Calculations with PBEsol in Quantum ESPRESSO 7.5 give the density of states near the Fermi level, substitution energy and distance to the site's neighbours of the 6 hydrogen-doped crystals shown in the table.

```
crystal    crystal structure                                                            defect  DOS within 0.4 eV of the Fermi level (states/eV per atom)  substitution energy (eV)  mean distance to neighbours (Å)
Sr2TiRuO6             P4/mmm                                         H-doped, cell of 40 atoms                                                      0.415                     3.202                            1.841
HfTiN2                P4/mmm  H-doped, +2% biaxial strain in the (001) plane, cell of 32 atoms                                                      0.412                     3.120                            2.234
ZrN                rock salt                                         H-doped, cell of 32 atoms                                                      0.325                     2.725                            2.296
Zr2Ti2CN3               R-3m                                         H-doped, cell of 32 atoms                                                      0.322                     2.214                            2.268
HfNbCN                  P3m1                                         H-doped, cell of 36 atoms                                                      0.260                     2.441                            2.284
Hf2CN                   P2/m                                         H-doped, cell of 24 atoms                                                      0.225                     2.914                            2.331
```

Density of states near the Fermi level and distance to the site's neighbours tend to move in opposite directions, a higher density of states near the Fermi level mostly going with a smaller distance to the site's neighbours. H-doped ZrN departs from this: its density of states near the Fermi level is higher than that of H-doped Zr2Ti2CN3 (0.325 states/eV per atom against 0.322 states/eV per atom), yet its distance to the site's neighbours is larger (2.296 Å against 2.268 Å).

The defects are neutral, and their energies refer to atoms exchanged with the pure elements.